Using VASP 6.6.1 and PBE, the density of states near the Fermi level and mean nearest-neighbour distance were calculated for 13 films with (110) faces, as listed in the table below.

<table>
<tr><th>crystal</th><th>crystal structure</th><th>film</th><th>DOS within 0.2 eV of the Fermi level (states/eV per atom)</th><th>mean nearest-neighbour distance (Å)</th></tr>
<tr><td>Pd(110)</td><td>fcc</td><td>11.1 Å</td><td>2.3</td><td>2.726</td></tr>
<tr><td>TaNb3(110)</td><td>Fm-3m</td><td>4.7 Å</td><td>1.4</td><td>2.707</td></tr>
<tr><td>Ti2RuRe(110)</td><td>Heusler</td><td>6.6 Å</td><td>1.2</td><td>2.634</td></tr>
<tr><td>CsRb(110)</td><td>CsCl type</td><td>12.2 Å</td><td>1.1</td><td>5.064</td></tr>
<tr><td>FePd(110)</td><td>P4/mmm</td><td>5.7 Å</td><td>1.0</td><td>2.626</td></tr>
<tr><td>NaBi(110)</td><td>P4/mmm</td><td>7.3 Å</td><td>0.9</td><td>3.412</td></tr>
<tr><td>ZrHfZn2(110)</td><td>P4mm</td><td>8.7 Å</td><td>0.9</td><td>2.783</td></tr>
<tr><td>YCu(110)</td><td>CsCl type</td><td>9.8 Å</td><td>0.9</td><td>2.861</td></tr>
<tr><td>BeFeNi2(110)</td><td>P4/mmm</td><td>5.4 Å</td><td>0.7</td><td>2.290</td></tr>
<tr><td>WMoSi3Ge(110)</td><td>P4mm</td><td>9.2 Å</td><td>0.5</td><td>2.547</td></tr>
<tr><td>Li(110)</td><td>bcc</td><td>4.9 Å</td><td>0.5</td><td>2.842</td></tr>
<tr><td>TiC(110)</td><td>rock salt</td><td>15.3 Å</td><td>0.3</td><td>2.126</td></tr>
<tr><td>ZnAu(110)</td><td>CsCl type</td><td>11.2 Å</td><td>0.3</td><td>2.750</td></tr>
</table>

Knowing the mean nearest-neighbour distance of a crystal in this table tells you little about its density of states near the Fermi level.